Band gaps of crystals of space group P-1

The following table gives band gaps for 6 crystals of space group P-1, as calculated by the unnamed code at the PBE level. The column for mean atomic mass is computed from the formula alone.

| crystal | mean atomic mass (u) | band gap (eV) |
|---|---|---|
| Pd3PtSe8 | 95.5 | 0.8 |
| YPtC2N2 | 56.0 | 0.0 |
| YAuC2N2 | 56.3 | 0.0 |
| Sr4GeN4 | 53.2 | 1.0 |
| I | 126.9 | 1.6 |
| In | 114.8 | 0.0 |

No clear dependence of band gap on mean atomic mass is apparent in these data.